The table below collects the density of states near the Fermi level and Fermi velocity for 9 crystals of three elements, computed with PBEsol in GPAW. Just so it's clear where the structures come from, they had been relaxed with r2SCAN beforehand, not with the method used for these values. Keep in mind that the mean atomic mass is not an output of the calculations, because the formula fixes it.

| crystal | DOS within 0.2 eV of the Fermi level (states/eV per atom) | mean Fermi velocity (×10⁵ m/s) | mean atomic mass (u) |
|---|---|---|---|
| ZnPbTe2 (R-3m) | 0.179 | 5.64 | 131.9 |
| Cd2SbBr (R-3m) | 0.269 | 7.01 | 106.6 |
| Co2ReGe (Heusler) | 1.762 | 1.49 | 94.2 |
| MgCuSb (half-Heusler) | 0.161 | 6.96 | 69.9 |
| TaVC2 (P-6m2) | 0.579 | 4.40 | 64.0 |
| MnCo2Ge (Heusler) | 0.333 | 4.89 | 61.4 |
| TiAlMo (half-Heusler) | 1.472 | 2.24 | 56.9 |
| SrAlSi (P-6m2) | 0.422 | 5.82 | 47.6 |
| MoSiC2 (P3m1) | 0.325 | 3.35 | 37.0 |

On the whole, Fermi velocity and density of states near the Fermi level pull in opposite directions, in the sense that crystals whose Fermi velocity is higher mostly have a lower density of states near the Fermi level. One exception is SrAlSi against MoSiC2: SrAlSi has the higher Fermi velocity (5.82 ×10⁵ m/s against 3.35 ×10⁵ m/s), yet its density of states near the Fermi level is higher, 0.422 states/eV per atom against 0.325 states/eV per atom. Of all the crystals here, Co2ReGe gives the highest density of states near the Fermi level, 1.762 states/eV per atom, and MgCuSb the lowest density of states near the Fermi level, 0.161 states/eV per atom.